Calculated with PET-OMAD-S in UPET 0.3.1, the density and volume per atom of 13 crystals of space group P-4m2 are listed here. Mean atomic mass needs no calculation and is derived from the formula.

| crystal | density (g/cm³) | volume per atom (Å³) | mean atomic mass (u) |
|---|---|---|---|
| GeSnC14 | 5.0 | 7.51 | 22.5 |
| KBaInP2 | 3.1 | 37.32 | 70.6 |
| AlInAs2 | 4.8 | 25.41 | 72.9 |
| AlCuSe2 | 4.8 | 21.27 | 62.1 |
| Al2Ga2Sb3N | 5.1 | 23.42 | 71.6 |
| SiGe7 | 5.0 | 22.37 | 67.1 |
| Zn2SO | 4.9 | 15.14 | 44.7 |
| ZrTiO4 | 5.4 | 10.39 | 33.8 |
| Ge3C | 5.7 | 16.80 | 57.5 |
| SiSn2C | 5.5 | 21.02 | 69.4 |
| Cs2Ge2Br3Cl3 | 4.1 | 30.57 | 75.7 |
| Pb2TeSe | 6.1 | 42.29 | 155.2 |
| Zr2Ag2Si3Ge | 6.9 | 16.77 | 69.4 |

The largest volume per atom is that of Pb2TeSe, at 42.29 Å³, and the smallest is that of GeSnC14, at 7.51 Å³. Broadly, mean atomic mass rises with volume per atom. An exception is AlCuSe2. Its volume per atom, 21.27 Å³, is larger than that of Zr2Ag2Si3Ge, 16.77 Å³, but its mean atomic mass, 62.1 u, is lower than the 69.4 u of Zr2Ag2Si3Ge. Mean atomic mass values of 70.6 u for KBaInP2 and 72.9 u for AlInAs2 give another exception: the mean atomic mass of KBaInP2 is lower, although its volume per atom is larger (37.32 Å³ against 25.41 Å³). Averaged over the 3 crystals that contain carbon, the volume per atom is 15.11 Å³, against 24.50 Å³ for the rest.